What this table holds is the ionisation energy, mean nearest-neighbour distance and electron affinity of 15 films with (010) faces that contain sulfur. None of it is measured: every value comes from PBEsol calculations run in GPAW.

```
crystal            crystal structure    film  ionisation energy (eV)  mean nearest-neighbour distance (Å)  electron affinity (eV)
Ga2S3(010)                        Cc   9.6 Å                    6.22                               2.2482                     4.3
Zn2CdHgS4(010)                    Cm   9.9 Å                    5.88                               2.3403                     4.3
Cd3SeS2(010)                    Imm2  12.6 Å                    5.77                               2.4984                     4.5
InBiS3(010)                   P2_1/m   5.8 Å                    5.42                               2.4653                     4.3
AlGa2InS6(010)                    Cm   7.4 Å                    5.38                               2.2778                     4.7
Au2S3(010)                      Fdd2  10.6 Å                    5.21                               2.3314                     4.9
Cu2GeS3(010)                      Cc  16.7 Å                    5.08                               2.2399                     4.7
PdS2(010)                       Pbca   8.4 Å                    4.94                               2.1521                     4.9
ZnCu2GeSe2S2(010)             Pmn2_1  13.2 Å                    4.90                               2.2797                     4.3
Ge3Te2S(010)                      Cm   8.1 Å                    4.81                               2.6058                     4.1
Ge3Sn2Te3S2(010)                  Cm   4.1 Å                    4.81                               2.6350                     3.8
Ge2SeS(010)                       Cm   5.8 Å                    4.74                               2.4034                     4.2
Ge2TeS(010)                       Cm   9.9 Å                    4.71                               2.5091                     4.2
Sn2Pb3S5(010)                   C2/m  11.7 Å                    4.27                               2.6433                     3.3
BaSeS(010)                        Cc   7.2 Å                    3.73                               2.5567                     2.6
```

If you run down the column, Ga2S3(010) has the highest ionisation energy at 6.22 eV, and BaSeS(010) has the lowest at 3.73 eV. Looking across the table, a higher ionisation energy tends to come with a larger electron affinity. The tendency does not hold for every pair. Ga2S3(010) has the higher ionisation energy (6.22 eV against 4.94 eV for PdS2(010)), yet its electron affinity of 4.3 eV is smaller than that of PdS2(010), at 4.9 eV.